Films with (001) faces, calculated minimum direct gap, electron affinity and surface energy

The following values of minimum direct gap, electron affinity and surface energy were calculated for 12 films with (001) faces with PBEsol, using GPAW 26.7.0.

```
crystal         crystal structure    film  minimum direct gap (eV)  electron affinity (eV)  surface energy (J/m²)
AlNO4(001)                   P2_1   7.9 Å                    1.841                     6.3                  -1.08
ZnWO4(001)                   P2/c   9.9 Å                    3.066                     4.9                   1.06
TiO2(001)                I4_1/amd   7.2 Å                    1.903                     4.7                   1.19
YNbO4(001)                   P2/c  13.1 Å                    3.526                     3.9                   1.03
PbS(001)                rock salt   5.9 Å                    1.524                     2.9                   0.17
ZrO2(001)                P4_2/mnm   9.7 Å                    3.837                     2.2                   1.66
KClO4(001)                   Pnma   7.3 Å                    5.752                     1.8                   0.10
BaLa2ZrO6(001)             P2_1/c   9.0 Å                    2.619                     1.8                   0.79
LiBr(001)               rock salt  16.5 Å                    4.924                     1.7                   0.15
RbBr(001)               rock salt  13.6 Å                    4.258                     1.6                   0.10
AlN(001)                rock salt   8.1 Å                    3.344                     1.5                   1.55
KF(001)                 rock salt   5.3 Å                    5.219                     0.8                   0.19
```

Where the minimum direct gap is larger, the electron affinity is usually smaller. KClO4(001) and AlN(001) run against this tendency: KClO4(001) has the larger minimum direct gap (5.752 eV against 3.344 eV), yet its electron affinity is larger (1.8 eV against 1.5 eV). ZnWO4(001) and PbS(001) form a further exception: ZnWO4(001) has the larger minimum direct gap (3.066 eV against 1.524 eV), yet its electron affinity is larger than that of PbS(001) (4.9 eV against 2.9 eV).